The values below are calculated, not measured. They give the volume per atom, density, band gap and effective electron mass of 8 crystals of space group Pm, from LDA runs in CP2K.

| crystal | volume per atom (Å³) | density (g/cm³) | band gap (eV) | electron mass (mₑ) |
|---|---|---|---|---|
| Y2GaInN4 | 15.180 | 5.72 | 0.7 | 0.131 |
| Zn2CdHgSeS3 | 22.212 | 5.78 | 0.4 | 0.062 |
| ZrSi2GeSn2N8 | 13.178 | 5.13 | 1.8 | 0.351 |
| Y2GaBN4 | 11.415 | 5.72 | 1.7 | 0.990 |
| SiGe4SnN8 | 12.193 | 5.34 | 2.5 | 0.306 |
| Si7SnC8 | 10.671 | 4.00 | 1.7 | 0.355 |
| GaInB2N4 | 10.318 | 5.27 | 0.8 | 0.282 |
| Mg3Al2Si3N8 | 10.393 | 3.23 | 2.8 | 0.417 |

The band gap and the effective electron mass tend to rise together. A larger band gap usually comes with a larger effective electron mass. Compare SiGe4SnN8 and Y2GaBN4: band gap 2.5 eV and 1.7 eV, effective electron mass 0.306 mₑ and 0.990 mₑ. Here the crystal with the larger band gap has the smaller effective electron mass, against the trend. The effective electron mass is largest for Y2GaBN4 (0.990 mₑ) and smallest for Zn2CdHgSeS3 (0.062 mₑ).